**Minimum direct gap and electron affinity of films with (11-20) faces**

The table below lists the minimum direct gap and electron affinity of 11 films with (11-20) faces, all calculated with LDA in SIESTA 5.4.2. All geometries had first been relaxed with PBE, a different method from the one used here.

```
crystal          crystal structure    film  minimum direct gap (eV)  electron affinity (eV)
KCaCO3F(11-20)               P-6m2  10.3 Å                     4.10                   1.710
Mg3Se2S(11-20)                P3m1   4.2 Å                     3.27                   3.365
YAgF4(11-20)                  R-3m   7.9 Å                     2.63                   3.744
InAlSb2(11-20)                 R3m   6.8 Å                     0.41                   4.651
Sr2H3I(11-20)                P-3m1   8.5 Å                     2.52                   1.232
CaIF(11-20)               P6_3/mmc   5.5 Å                     4.12                   1.637
MgZnO2(11-20)                 R-3m   4.6 Å                     0.23                   4.240
Al4C3(11-20)                  R-3m   6.7 Å                     1.68                   3.475
GaAlN2(11-20)                  R3m   7.9 Å                     1.83                   4.017
SnPbSeS(11-20)                 R3m   6.4 Å                     0.92                   4.106
Y4CdAs4S(11-20)                R3m   6.8 Å                     0.75                   3.422
```

- Of all the crystals listed, CaIF(11-20) has the largest minimum direct gap (4.12 eV) and MgZnO2(11-20) the smallest minimum direct gap (0.23 eV).
- Sorting the table by electron affinity reveals a broad trend: crystals with a larger electron affinity mostly have a smaller minimum direct gap.
- The rule does not hold for every pair. GaAlN2(11-20) has a larger electron affinity than Y4CdAs4S(11-20) (4.017 eV against 3.422 eV), yet a larger minimum direct gap (1.83 eV against 0.75 eV).
- KCaCO3F(11-20) and Sr2H3I(11-20) also go against the trend: KCaCO3F(11-20) has the larger electron affinity, 1.710 eV against 1.232 eV, yet its minimum direct gap is larger than that of Sr2H3I(11-20), 4.10 eV against 2.52 eV.
- A mean minimum direct gap of 3.62 eV for the 3 crystals that contain fluorine stands against 1.45 eV for all the others.
- Mg3Se2S(11-20) and Y4CdAs4S(11-20) have nearly the same electron affinity, 3.365 eV and 3.422 eV, yet their minimum direct gaps differ clearly: 3.27 eV against 0.75 eV.